**Surface energy and mean nearest-neighbour distance in films that contain zinc, computed values**

Here you find calculated surface energy and mean nearest-neighbour distance for 14 films that contain zinc. The method is PET-OMat-S, and the program is UPET 0.3.1.

```
crystal,crystal structure,film,surface energy (J/m²),mean nearest-neighbour distance (Å)
ZnS(10-10),P6_3mc,6.7 Å,0.458,2.2598
Zn2BeSeS2(11-20),P3m1,5.6 Å,0.331,2.2122
Zn2HgTe3(11-20),P3m1,8.8 Å,0.150,2.6675
Zn2AuPd(110),Heusler,4.4 Å,0.843,2.6933
ZnO(110),rock salt,10.7 Å,1.383,2.0969
Zn5TeSe2S2(100),I-4m2,6.1 Å,0.331,2.3993
La2ZnAu(110),P4/mmm,5.4 Å,0.674,3.0295
ZnSiN2(100),Pna2_1,10.6 Å,1.847,1.7747
HfZnSb2(11-20),R3m,4.5 Å,0.211,2.7072
Ti2ZnSi(110),Pmmm,4.5 Å,1.520,2.6610
ZnBeS2(11-20),R3m,5.4 Å,0.445,2.1138
TiZn2Ni2Au(110),P4mm,6.3 Å,1.399,2.5151
ZnSe2(110),Pa-3,9.0 Å,0.253,2.4455
Zn3Hg2S5(11-20),R3m,3.9 Å,0.168,2.3316
```

Plot surface energy against mean nearest-neighbour distance for these crystals. The points show no clear pattern. Split the table into two groups. The 5 crystals that contain sulfur have a mean surface energy of 0.347 J/m². The rest have a mean of 0.920 J/m². The surface energy spans from 0.150 J/m² for Zn2HgTe3(11-20) to 1.847 J/m² for ZnSiN2(100). Similar mean nearest-neighbour distance does not mean similar surface energy. Zn2HgTe3(11-20) has 2.6675 Å and Ti2ZnSi(110) has 2.6610 Å. But the surface energy is 0.150 J/m² for Zn2HgTe3(11-20) and 1.520 J/m² for Ti2ZnSi(110).